For 6 crystals of space group P3m1 I calculated the elastic constant C44, density and elastic constant C12 with PBE+D3(BJ), running the calculations in VASP 6.6.1. The table lists the results.

| crystal | C44 (GPa) | density (g/cm³) | C12 (GPa) |
|---|---|---|---|
| NaInBr4 | 10.21 | 4.587 | 18.40 |
| Zr2Se3S | 14.40 | 5.265 | 24.49 |
| Hf3SeS5 | 12.45 | 6.509 | 26.82 |
| ZrHfSn2S8 | 8.46 | 4.739 | 30.20 |
| Zn3Te2Se | 20.73 | 5.574 | 36.49 |
| GeSnSe2S2 | 10.66 | 5.113 | 38.25 |

On the whole, a higher density goes with a higher elastic constant C44 in this table. This does not hold for Hf3SeS5 and Zr2Se3S: Hf3SeS5 has the higher density of the two, 6.509 g/cm³ against 5.265 g/cm³, and still the lower elastic constant C44, 12.45 GPa against 14.40 GPa. The density is highest for Hf3SeS5, at 6.509 g/cm³, and lowest for NaInBr4, at 4.587 g/cm³.